For 16 crystals of four elements, the minimum direct gaps were computed at the r2SCAN+rVV10 level with VASP. The results are collected in the table. The calculations were performed on structures previously relaxed at the PBEsol level. Mean atomic masses are obtained from the formulas alone and were not calculated.

| crystal | mean atomic mass (u) | minimum direct gap (eV) |
|---|---|---|
| CaZnAsF (P4/nmm) | 50 | 1.5 |
| KHf2BiO6 (Amm2) | 70 | 4.4 |
| YSc3InN5 (R3m) | 41 | 1.7 |
| MgAl4CdO8 (F-43m) | 27 | 4.2 |
| BaSrHf2O6 (P4/mmm) | 68 | 4.5 |
| MgIn4CdO8 (F-43m) | 52 | 2.0 |
| NbZn2BiN4 (Pm) | 61 | 1.3 |
| GaInB2N4 (Cm) | 33 | 2.3 |
| Ba3ZrPb2O9 (P-3m1) | 71 | 1.5 |
| ZrHfTi2O8 (Pmmm) | 41 | 2.5 |
| MgZnH2F2 (Cmmm) | 22 | 1.6 |
| BaGa2SnO6 (R32) | 49 | 0.4 |
| GaB2PN2 (P3m1) | 25 | 0.9 |
| Ga2Tl2Te3Se (Fmm2) | 126 | 0.6 |
| Sr2TaInO6 (I4/m) | 57 | 4.9 |
| BaTiFe2O6 (R3) | 39 | 1.5 |

Within this set of crystals, the minimum direct gap shows no evident dependence on the mean atomic mass.